The following table gives the change in volume per atom and distance to the site's neighbours of 10 point defects in crystals that contain germanium, as calculated in GPAW with PBEsol.

```
crystal    crystal structure                                            defect  change in volume (%)  mean distance to neighbours (Å)
Si2Ge                   C2/m                         B-doped, cell of 24 atoms                -3.825                            2.094
Si7Ge                   R-3m                         B-doped, cell of 32 atoms                -2.269                            2.202
GeSnSe4                  I-4                                          12.5% Al                -2.132                            2.407
GeSn                    P3m1                        Mn-doped, cell of 32 atoms                -1.880                            2.491
Si4Ge3Sn                Pmm2  12.5% P, +4.5% biaxial strain in the (010) plane                -0.041                            2.506
Si4Ge7Sn                P3m1                                           6.25% P                 0.049                            2.498
SiGe6                     Cm                        Ga-doped, cell of 28 atoms                 0.141                            2.442
Cd3GeS4                  R3m                        In-doped, cell of 32 atoms                 0.287                            2.657
Ti4Co7Ge6              Im-3m                        Cu-doped, cell of 34 atoms                 1.246                            2.422
Ge3Sn                  P-6m2                                          12.5% Bi                 1.284                            2.777
```

The change in volume per atom and the distance to the site's neighbours mostly move in the same direction. A crystal with a larger change in volume per atom usually also has a larger distance to the site's neighbours. Comparing Cu-doped Ti4Co7Ge6 with Si4Ge3Sn with 12.5% P shows an exception. The change in volume per atom of Cu-doped Ti4Co7Ge6 is larger (1.246 % against -0.041 %), while its distance to the site's neighbours is smaller (2.422 Å against 2.506 Å). The distance to the site's neighbours ranges from 2.094 Å for B-doped Si2Ge to 2.777 Å for Ge3Sn with 12.5% Bi.